This table holds calculated Drude plasma energy and c-axis product of resistivity and mean free path for 14 crystals of four elements. The method is r2SCAN, and the program is the unnamed code. Unlike the other columns, the mean atomic mass is taken from the formula alone.

| crystal | structure | Drude plasma energy (eV) | c-axis product of resistivity and mean free path (×10⁻¹⁶ Ω m²) | mean atomic mass (u) |
|---|---|---|---|---|
| TiAlCoCu | P4mm | 4.12 | 17.1 | 49 |
| Zr2MoC2N | P3m1 | 3.13 | 33.4 | 53 |
| ZrNb2CN2 | P3m1 | 7.20 | 7.9 | 53 |
| TiTaVN3 | P-6 | 3.18 | 14.5 | 54 |
| ZrHfTiN3 | P3m1 | 6.89 | 9.2 | 60 |
| VWCS | R3m | 4.88 | 12.5 | 70 |
| SrMg2InSn | I4mm | 4.02 | 57.6 | 74 |
| ZrTaV2Ge2 | P4mm | 3.43 | 37.0 | 87 |
| WMoSiGe | P3m1 | 3.57 | 13.9 | 95 |
| HfTaCN | P3m1 | 3.56 | 14.3 | 96 |
| HfWMoC2 | R3m | 4.86 | 10.4 | 96 |
| NbAlRhW | P4mm | 4.16 | 18.2 | 102 |
| CuAuPd2Sn | P3m1 | 6.30 | 11.9 | 118 |
| AgAuPd2Sn | P3m1 | 6.30 | 14.4 | 127 |

The c-axis product of resistivity and mean free path ranges from 7.9 ×10⁻¹⁶ Ω m² for ZrNb2CN2 up to 57.6 ×10⁻¹⁶ Ω m² for SrMg2InSn. Crystals with a higher Drude plasma energy mostly have a smaller c-axis product of resistivity and mean free path. SrMg2InSn and TiTaVN3 go against this. SrMg2InSn has the higher Drude plasma energy, 4.02 eV to 3.18 eV, while its c-axis product of resistivity and mean free path of 57.6 ×10⁻¹⁶ Ω m² is larger than the 14.5 ×10⁻¹⁶ Ω m² of TiTaVN3.